**Films that contain tellurium compared by electron affinity and band gap**

For 9 films that contain tellurium, the electron affinity and band gap were computed with r2SCAN, using the unnamed code. The results are given in the table.

```
crystal          crystal structure    film  electron affinity (eV)  band gap (eV)
SrCaTe2(110)                P4/mmm  19.4 Å                     2.6           2.15
HgZnTe2(11-20)                 R3m  11.1 Å                     4.0           1.21
In2GeTe(110)                 I-42d   4.5 Å                     3.7           1.52
ThBaTe4(110)                  C2/m  11.4 Å                     3.6           1.50
ZnTe(11-20)                 P6_422   7.1 Å                     4.1           0.89
Zn4CdTeSe4(010)               Imm2   4.1 Å                     3.3           1.94
CdTe(10-10)               wurtzite   4.0 Å                     3.4           2.16
CdHgTeS(11-20)                 R3m   4.5 Å                     3.8           1.86
Ag2SnTe2Se(010)             Cmc2_1   6.7 Å                     4.4           1.10
```

The band gap is largest for CdTe(10-10) (2.16 eV) and smallest for ZnTe(11-20) (0.89 eV). The electron affinity and the band gap tend to move in opposite directions here: a larger electron affinity usually comes with a smaller band gap.

CdHgTeS(11-20) and ThBaTe4(110) go against this trend. CdHgTeS(11-20) has the larger electron affinity of the two (3.8 eV against 3.6 eV), yet its band gap (1.86 eV) is larger than that of ThBaTe4(110) (1.50 eV). The mean band gap is 1.99 eV for the 3 crystals that contain cadmium and 1.40 eV for all others.